# Point defects in crystals that contain scandium: density of states near the Fermi level, distance to the site's neighbours and change in volume per atom

The table below lists the density of states near the Fermi level, distance to the site's neighbours and change in volume per atom of 19 point defects in crystals that contain scandium, calculated with PBE in the unnamed plane-wave code.

```
crystal        crystal structure                                                               defect  DOS within 0.4 eV of the Fermi level (states/eV per atom)  mean distance to neighbours (Å)  change in volume (%)
Sc3HfN4                    Pm-3m                                            O-doped, cell of 32 atoms                                                        0.2                             2.31                -0.069
ScZnSi                     P-6m2                                           As-doped, cell of 36 atoms                                                        0.5                             2.39                 5.959
ScNb2VB4                    Amm2                                           Ta-doped, cell of 32 atoms                                                        0.4                             2.42                 1.248
Sc5PN4                      R-3m                                            S-doped, cell of 40 atoms                                                        0.2                             2.44                 2.403
Sc8P3I3                     C2/m                                            S-doped, cell of 28 atoms                                                        0.7                             2.53                -3.315
ScFeGe                     P-62m                                           Cr-doped, cell of 27 atoms                                                        0.9                             2.59                 0.876
La3ScGe3                   P-6m2                                           Mg-doped, cell of 28 atoms                                                        0.6                             2.68                -0.553
ScCu                   CsCl type                                            W-doped, cell of 32 atoms                                                        0.9                             2.68                -1.490
NaSc2AgTe2Se2             P4/mmm                                           Zn-doped, cell of 32 atoms                                                        0.3                             2.80                -0.428
YScCo4B4                  P4/mmm                                           Hf-doped, cell of 40 atoms                                                        0.5                             2.84                -2.282
ScSe                      I4/mmm  Br-doped, −1.6% biaxial strain in the (001) plane, cell of 32 atoms                                                        0.6                             2.90                 0.508
ScAl                   CsCl type                                           Au-doped, cell of 32 atoms                                                        0.6                             2.93                 0.497
ScHf3Al12                   P4mm                                           In-doped, cell of 32 atoms                                                        0.3                             2.98                 1.276
ScGaInSb3                   I4mm                                           Hg-doped, cell of 30 atoms                                                        0.5                             3.05                -0.440
ScBAs2                        Cm                                           Cd-doped, cell of 36 atoms                                                        0.3                             3.08                 1.559
Y3ScCu4                    Im-3m                                           Ca-doped, cell of 32 atoms                                                        0.7                             3.16                 1.454
NaSc2AgTe4                P4/mmm                                            I-doped, cell of 32 atoms                                                        0.3                             3.16                 0.959
Sc6In2CN                   Fm-3m                                           Cd-doped, cell of 40 atoms                                                        0.4                             3.18                 0.028
NaScBi2Sb2                  Amm2                                                               10% Pb                                                        0.4                             3.39                 0.633
```

No clear relation between change in volume per atom and distance to the site's neighbours can be seen in this table. The largest distance to the site's neighbours in the table belongs to NaScBi2Sb2 with 10% Pb (3.39 Å), whereas the smallest distance to the site's neighbours is found for O-doped Sc3HfN4 (2.31 Å).